Calculations with r2SCAN in VASP gave the work function and density of states near the Fermi level of 10 films that contain nickel, which are listed in the table. The structures used here had first been relaxed with PBE.

```
crystal,crystal structure,film,work function (eV),DOS within 0.2 eV of the Fermi level (states/eV per atom)
ZrNi(001),Cmcm,10.2 Å,3.9,0.80
Ni3Ag2Sn2(001),C2/m,15.2 Å,4.3,0.64
In3Ni2(0001),P-3m1,16.1 Å,4.3,0.37
AlNi(10-10),R-3m,4.7 Å,4.4,0.58
NiGe(010),Pmmn,5.0 Å,4.4,0.41
NiCu5(100),C2/m,11.4 Å,4.5,0.42
AlNiAg(110),I4mm,10.6 Å,4.7,0.51
Ni3Pd2PtSi3(010),Amm2,21.3 Å,4.8,0.27
NiPtSi2(010),Pmn2_1,16.2 Å,5.0,0.39
Co2NiIr(110),Pmmm,6.3 Å,5.1,0.86
```

The work function was largest for Co2NiIr(110) and smallest for ZrNi(001), with values of 5.1 eV and 3.9 eV. Across these crystals, the work function and the density of states near the Fermi level varied without any clear relation to each other.